Each of the 6 point defects in crystals that contain boron in the table has its maximum atomic spin moment and maximum gap near the Fermi level listed, as calculated with LDA in GPAW 26.7.0. These calculations start from structures that had already been relaxed with PBE.

```json
[
  {"crystal": "Mg2B2O5", "crystal structure": "P-1", "defect": "10% N", "max. spin moment of an atom (μB)": 0.3, "max. gap near the Fermi level (eV)": 3.35},
  {"crystal": "B3SbP2", "crystal structure": "P3m1", "defect": "P vacancy (site 1 of 2), cell of 23 atoms", "max. spin moment of an atom (μB)": 0.1, "max. gap near the Fermi level (eV)": 0.24},
  {"crystal": "AlGaB4N6", "crystal structure": "P3m1", "defect": "Pb-doped, cell of 48 atoms", "max. spin moment of an atom (μB)": 0.2, "max. gap near the Fermi level (eV)": 1.08},
  {"crystal": "AlBN2", "crystal structure": "P-4m2", "defect": "Pb-doped, cell of 32 atoms", "max. spin moment of an atom (μB)": 0.1, "max. gap near the Fermi level (eV)": 2.18},
  {"crystal": "Al5BP6", "crystal structure": "Cm", "defect": "H interstitial, cell of 37 atoms", "max. spin moment of an atom (μB)": 0.2, "max. gap near the Fermi level (eV)": 0.44},
  {"crystal": "BPO4", "crystal structure": "I-4", "defect": "Sn-doped, cell of 30 atoms", "max. spin moment of an atom (μB)": 0.1, "max. gap near the Fermi level (eV)": 4.16}
]
```

Of all entries, Sn-doped BPO4 has the largest maximum gap near the Fermi level (4.16 eV) and the P vacancy in B3SbP2 the smallest maximum gap near the Fermi level (0.24 eV). Knowing the maximum atomic spin moment of a crystal in this table tells little about its maximum gap near the Fermi level. Of the crystals in the table, 3 contain aluminium. Their mean maximum gap near the Fermi level is 1.23 eV, and that of the others is 2.58 eV.